Maximum shift of a host atom and defect formation energy for point defects in crystals that contain magnesium

The maximum shift of a host atom and defect formation energy below were calculated for 8 point defects in crystals that contain magnesium with PBEsol, using VASP.

| crystal | crystal structure | defect | max. shift of a host atom (Å) | defect formation energy (eV) |
|---|---|---|---|---|
| MgZnCdS3 | P3m1 | H interstitial, cell of 25 atoms | 0.56 | 1.92 |
| Mg3ZnS3O | Amm2 | Mg vacancy (next to 2 O), cell of 31 atoms | 0.46 | 5.21 |
| LiMgVO4 | Cmcm | V vacancy, cell of 27 atoms | 0.41 | 16.13 |
| Mg2AsI | P3m1 | I vacancy, cell of 35 atoms | 0.22 | 3.35 |
| MgCdS2 | P3m1 | Cd-on-Mg antisite, cell of 36 atoms | 0.09 | 1.59 |
| Y2Mg | R32 | Mg-on-Y antisite (next to 6 Mg and 6 Y), cell of 24 atoms | 0.05 | 0.11 |
| MgCuSn | half-Heusler | Mg-on-Sn antisite, cell of 24 atoms | 0.05 | 0.85 |
| Mg | fcc | H interstitial, cell of 37 atoms | 0.04 | -0.01 |

Crystals with a larger maximum shift of a host atom mostly have a higher defect formation energy as well. The H interstitial in MgZnCdS3 and the V vacancy in LiMgVO4 break the pattern. The maximum shift of a host atom of the H interstitial in MgZnCdS3 is larger (0.56 Å against 0.41 Å), but its defect formation energy is lower (1.92 eV against 16.13 eV). The highest defect formation energy belongs to the V vacancy in LiMgVO4 (16.13 eV), the lowest to the H interstitial in Mg (-0.01 eV). Defect energies are for neutral defects, with atoms exchanged with the pure elements.